Formation energy and lattice parameter a of crystals of space group P-62m that contain phosphorus

For 7 crystals of space group P-62m that contain phosphorus, the table gives the formation energy and lattice parameter a as obtained from PBE calculations carried out with the unnamed plane-wave code.

\begin{tabular}{lrr}
\hline
crystal & formation energy (eV/atom) & a (Å) \\
\hline
MgCuP & -0.4402 & 6.366 \\
Ni6Sn2P & -0.2798 & 6.518 \\
Co2NiPdP2 & -0.3516 & 6.136 \\
MgAuP & -0.3190 & 6.863 \\
Co2NiRhP2 & -0.4554 & 6.024 \\
Mn2P & -0.5413 & 6.073 \\
Ga2Ni6P & -0.4032 & 6.307 \\
\hline
\end{tabular}

- Of the crystals listed, MgAuP has the largest lattice parameter a, 6.863 Å, and Co2NiRhP2 the smallest, 6.024 Å.
- The formation energy and the lattice parameter a go roughly hand in hand: a higher formation energy usually comes with a larger lattice parameter a.
- Co2NiPdP2 and MgCuP go against this trend. Co2NiPdP2 has the higher formation energy of the two (−0.3516 eV/atom against −0.4402 eV/atom), yet its lattice parameter a, 6.136 Å, is smaller than that of MgCuP, 6.366 Å.